The entries in the table are the electron affinity, layer spacing and band gap of 10 sheets that contain bismuth, computed with LDA in CP2K 2026.2.

```
crystal                      form  electron affinity (eV)  layer spacing (Å)  band gap (eV)
YBiI6                    2 layers                    3.73             6.7196          2.828
Sn2BiSb3Te8              2 layers                    4.54            13.6046          0.350
MnBi2Te2Se2              2 layers                    4.63            12.7889          0.492
Bi2Te3                   3 layers                    4.74            10.0474          0.407
Bi2Sb2Te5S               2 layers                    4.74             9.9515          0.398
Bi2Te2Se                 3 layers                    4.86             9.8880          0.383
Bi2TeSe2                 3 layers                    5.01             9.4915          0.542
Bi2Se3       parallel, Se over Bi                    5.19             9.7098          0.517
Bi2Se2S                  2 layers                    5.23             9.2152          0.460
BiSbN2F2                 2 layers                    5.25             5.7340          1.638
```

The largest band gap in the table belongs to YBiI6 (2.828 eV), the smallest to Sn2BiSb3Te8 (0.350 eV). If the crystals are compared in pairs, the one with the larger layer spacing mostly has the smaller band gap. The trend does not hold for MnBi2Te2Se2 and Bi2Te2Se. With 12.7889 Å, MnBi2Te2Se2 has the larger layer spacing (against 9.8880 Å for Bi2Te2Se), but its band gap is larger: 0.492 eV against 0.383 eV. Averaged over the 6 crystals that contain tellurium, the band gap is 0.429 eV. For the remaining crystals the mean is 1.361 eV.